### Crystals that contain antimony: bulk modulus and formation energy

We compute the bulk modulus and formation energy of 7 crystals that contain antimony with r2SCAN+rVV10, using VASP, and collect the results in the table.

```
crystal                bulk modulus (GPa)  formation energy (eV/atom)
InSb (wurtzite)                        45                     -0.1922
InAlSb2 (P-4m2)                        52                     -0.2049
GaSb (zinc blende)                     54                     -0.1995
SnSb (rock salt)                       61                     -0.0007
InBSbP (R3m)                           80                      0.0389
NbFeSb (half-Heusler)                 182                     -0.2740
TaFeSb (half-Heusler)                 194                     -0.2010
```

The bulk modulus reaches its maximum for TaFeSb (194 GPa) and its minimum for InSb (45 GPa). We find no clear link between the formation energy and the bulk modulus in this set.